Calculated densities of states near the Fermi level in crystals of space group P-62m

Calculated densities of states near the Fermi level are given here for 14 crystals of space group P-62m. The method is LDA, and the program is FLEUR. The crystal structures had been relaxed beforehand with r2SCAN. The column of mean atomic mass needs no calculation. The formula fixes it.

```
crystal,DOS within 0.2 eV of the Fermi level (states/eV per atom),mean atomic mass (u)
Ti5Nb,1.581,55
Ti5Ta,1.570,70
ScTi5,1.055,47
MnFeBi,0.991,107
MnFeAs,0.779,62
ScHf5,0.695,156
Zr3Ti3SiGe2,0.651,66
ZrRuP,0.649,74
Ti2Si,0.605,41
ScNiGe,0.603,59
ScRuGe,0.345,73
Pd2Si,0.204,80
ScCuGe,0.176,60
TaN,0.103,97
```

Of the crystals in the table, Ti5Nb has the highest density of states near the Fermi level, at 1.581 states/eV per atom. The lowest density of states near the Fermi level belongs to TaN, at 0.103 states/eV per atom. The mean atomic mass does not follow the density of states near the Fermi level in any clear way here. The mean density of states near the Fermi level is 1.092 states/eV per atom for crystals that contain titanium. There are 5 of them. The remaining crystals average 0.505 states/eV per atom.